Calculated band gap, density and Poisson's ratio for crystals of four elements

Below are band gap, density and Poisson's ratio for 16 crystals of four elements. The values come from PBE calculations run in the unnamed code.

| crystal | band gap (eV) | density (g/cm³) | Poisson's ratio |
|---|---|---|---|
| SrAg4PbO4 (C2) | 1.808 | 6.870 | 0.356 |
| Y2Si3N4O3 (P-42_1m) | 2.838 | 4.216 | 0.255 |
| Ga2InSbAs2 (P3m1) | 0.000 | 5.233 | 0.263 |
| AlGaBAs3 (P3m1) | 0.157 | 4.522 | 0.234 |
| Ba2NbRuO6 (Fm-3m) | 0.000 | 6.939 | 0.280 |
| Y2SiGeO7 (Cm) | 4.410 | 4.242 | 0.321 |
| MgCu2SiS4 (Pmn2_1) | 1.616 | 3.351 | 0.324 |
| KLaZr2O6 (Fm-3m) | 2.420 | 5.256 | 0.271 |
| Na2FeCoF6 (C2/m) | 0.000 | 3.772 | 0.329 |
| Hf2SiGeO8 (Cmmm) | 1.526 | 7.460 | 0.273 |
| In6Sb2AsP3 (P31m) | 0.000 | 5.055 | 0.285 |
| ZnCdGeO4 (Pmma) | 0.646 | 6.130 | 0.328 |
| LuAl2GaO6 (R3) | 3.934 | 6.394 | 0.298 |
| NaLaHf2O6 (Cmmm) | 2.913 | 7.464 | 0.242 |
| Sr2NbSnO6 (P4/mmm) | 0.000 | 5.771 | 0.228 |
| GaAuAsCl (I2_12_12_1) | 0.263 | 5.604 | 0.301 |

In this table, density and Poisson's ratio show no clear relation. The density of SrAg4PbO4 (6.870 g/cm³) hardly differs from that of Ba2NbRuO6 (6.939 g/cm³). Their Poisson's ratio, at 0.356 and 0.280, differs a good deal. The Poisson's ratio ranges from 0.228 for Sr2NbSnO6 to 0.356 for SrAg4PbO4.